### Crystals that contain oxygen, calculated elastic constant C13 and bulk modulus

We ran SevenNet-0+D3(BJ) calculations in SevenNet for 16 crystals that contain oxygen. The table shows the resulting elastic constant C13 and bulk modulus. Mean atomic masses were not calculated. They were taken from the formulas. Whether each of these crystals can be made is an open question here. These calculations do not answer it. Some have never been made.

\begin{tabular}{lrrrr}
\hline
crystal & structure & mean atomic mass (u) & C13 (GPa) & bulk modulus (GPa) \\
\hline
InAsO4 & P3\_121 & 42.3 & 14.08 & 22 \\
RbKSn2O3 & R-3m & 58.6 & 2.38 & 23 \\
CaZrI2O2 & P4mm & 69.5 & 11.94 & 34 \\
BSbO4 & I-4 & 32.8 & 31.79 & 35 \\
CsCdCO3F & P-6m2 & 46.3 & 44.70 & 58 \\
TiSiO4 & R-3m & 23.3 & 90.45 & 114 \\
Ba3ZrPb2O9 & P-3m1 & 70.8 & 75.81 & 116 \\
MgZn2CdO4 & P3m1 & 41.4 & 93.80 & 119 \\
LaY2ScO6 & R3 & 45.8 & 96.18 & 139 \\
Sr2NiSeO6 & I4/m & 40.9 & 97.47 & 140 \\
Ba2TaAlO6 & P4/mmm & 57.9 & 97.60 & 155 \\
La2LuAlO6 & R-3 & 57.6 & 98.77 & 161 \\
Zn2SiSnO6 & R3 & 37.4 & 89.29 & 166 \\
MgZnSi2O6 & R3 & 24.2 & 63.18 & 172 \\
Sc4ZrTi2O12 & R-3 & 29.4 & 129.96 & 177 \\
Zr3Hf2O10 & R-3m & 52.7 & 188.61 & 235 \\
\hline
\end{tabular}

The elastic constant C13 ranges from 2.38 GPa for RbKSn2O3 to 188.61 GPa for Zr3Hf2O10. Crystals with a higher elastic constant C13 mostly have a higher bulk modulus as well. An example against the trend: LaY2ScO6 has an elastic constant C13 of 96.18 GPa, MgZnSi2O6 one of 63.18 GPa. The bulk modulus of LaY2ScO6 is 139 GPa, which is lower than 172 GPa for MgZnSi2O6. Sr2NiSeO6 and Zn2SiSnO6 are another exception. Sr2NiSeO6 has the higher elastic constant C13, with 97.47 GPa against 89.29 GPa. Yet its bulk modulus is lower, with 140 GPa against 166 GPa.